## Surface energy and minimum direct gap of films that contain silver

I ran PBE calculations in GPAW for 8 films that contain silver, and the table gives the resulting surface energy and minimum direct gap.

\begin{tabular}{lrrrr}
\hline
crystal & crystal structure & film & surface energy (J/m²) & minimum direct gap (eV) \\
\hline
Li2AgSb(100) & Cmcm & 8.1 Å & 0.375 & 0.51 \\
Ag2CO3(001) & P2\_1/m & 15.0 Å & 0.310 & 0.89 \\
AgBiS2(11-20) & R-3m & 8.1 Å & 0.267 & 1.04 \\
TlAgSe(010) & Pnma & 7.0 Å & 0.156 & 1.11 \\
TlAgTe(010) & Pnma & 9.9 Å & 0.188 & 1.23 \\
CuAgCl2(11-20) & P3m1 & 3.9 Å & 0.033 & 1.42 \\
Ag2IBr(100) & P4/nmm & 4.3 Å & 0.008 & 1.95 \\
AlAgTe2(11-20) & R-3m & 4.1 Å & -0.001 & 2.25 \\
\hline
\end{tabular}

Of all the crystals in the table, Li2AgSb(100) came out with the highest surface energy, 0.375 J/m², while AlAgTe2(11-20) came out with the lowest surface energy, −0.001 J/m². Crystals with a larger minimum direct gap mostly had a lower surface energy. This did not hold for TlAgTe(010) compared with TlAgSe(010). With a larger minimum direct gap of 1.23 eV against 1.11 eV, TlAgTe(010) still had a higher surface energy, 0.188 J/m² against 0.156 J/m².